Crystals that contain aluminium: calculated minimum direct gaps

Using WC in Elk, we computed the minimum direct gaps of 9 crystals that contain aluminium. The table summarizes what came out. Structural relaxation was done separately, with PBEsol, ahead of the calculations reported here. The mean atomic mass in the table is not a calculated result. It follows directly from the formula.

```
crystal    structure  minimum direct gap (eV)  mean atomic mass (u)
AlGaSbAs         R3m                      0.4                    73
Al2GaSb3        P3m1                      0.4                    81
Al3SbAs2        Imm2                      1.0                    59
AlGa2AsP2       P3m1                      1.4                    51
Al2AsP          P3m1                      1.9                    40
InAlN2        P4/mmm                      2.4                    42
Al3InN4       I4/mmm                      3.2                    31
Al2O3           R-3c                      6.0                    20
LiAlO2          R-3m                      6.5                    16
```

- Splitting the table by whether the crystals contain antimony gives a mean minimum direct gap of 0.6 eV for those 3 crystals and 3.6 eV for the rest.
- Sorting by minimum direct gap and by mean atomic mass gives broadly opposite orders, since crystals with a larger minimum direct gap tend to have a lower mean atomic mass.
- A counterexample: InAlN2 (minimum direct gap 2.4 eV, mean atomic mass 42 u) and Al2AsP (minimum direct gap 1.9 eV, mean atomic mass 40 u). The minimum direct gap of InAlN2 is larger, yet its mean atomic mass is higher.